Films that contain gallium: ionisation energy and band gap

Calculated values of ionisation energy and band gap are reported here for 15 films that contain gallium. All calculations used r2SCAN as implemented in VASP.

\begin{tabular}{lrrrr}
\hline
crystal & crystal structure & film & ionisation energy (eV) & band gap (eV) \\
\hline
GaInF6(11-20) & R-3 & 10.3 Å & 10.14 & 4.138 \\
GaB2N3(100) & Imm2 & 5.4 Å & 6.03 & 2.741 \\
AlGa2N3(100) & Imm2 & 7.9 Å & 5.80 & 2.186 \\
GaInS3(100) & C2/m & 8.0 Å & 7.07 & 1.963 \\
Ga2O3(001) & C2/m & 22.6 Å & 7.07 & 1.702 \\
GaInP2(11-20) & P3m1 & 10.0 Å & 5.51 & 1.693 \\
GaIn4Sb3As2(010) & Cm & 4.4 Å & 5.12 & 1.471 \\
GaIn2SbAs2(010) & Cm & 8.6 Å & 4.98 & 1.201 \\
Ga2InSbAs2(100) & Imm2 & 8.4 Å & 4.94 & 1.164 \\
GaCuTe2(110) & I-42d & 8.5 Å & 4.91 & 1.119 \\
Al3Ga2Sb5(100) & Imm2 & 8.7 Å & 4.96 & 0.961 \\
GaIn4P5(11-20) & R3m & 6.1 Å & 5.47 & 0.903 \\
GaIn3Te4(100) & I-42m & 4.1 Å & 5.18 & 0.865 \\
GaInBiAs(11-20) & R3m & 8.8 Å & 4.63 & 0.810 \\
AlGa4As5(11-20) & R3m & 6.0 Å & 5.34 & 0.546 \\
\hline
\end{tabular}

A higher ionisation energy mostly goes with a larger band gap in this table. The tendency does not hold for AlGa4As5(11-20) compared with Ga2InSbAs2(100). With ionisation energy values of 5.34 eV and 4.94 eV, their band gaps are 0.546 eV and 1.164 eV, so the band gap of AlGa4As5(11-20) is smaller. The highest ionisation energy in the table belongs to GaInF6(11-20) (10.14 eV), the lowest to GaInBiAs(11-20) (4.63 eV).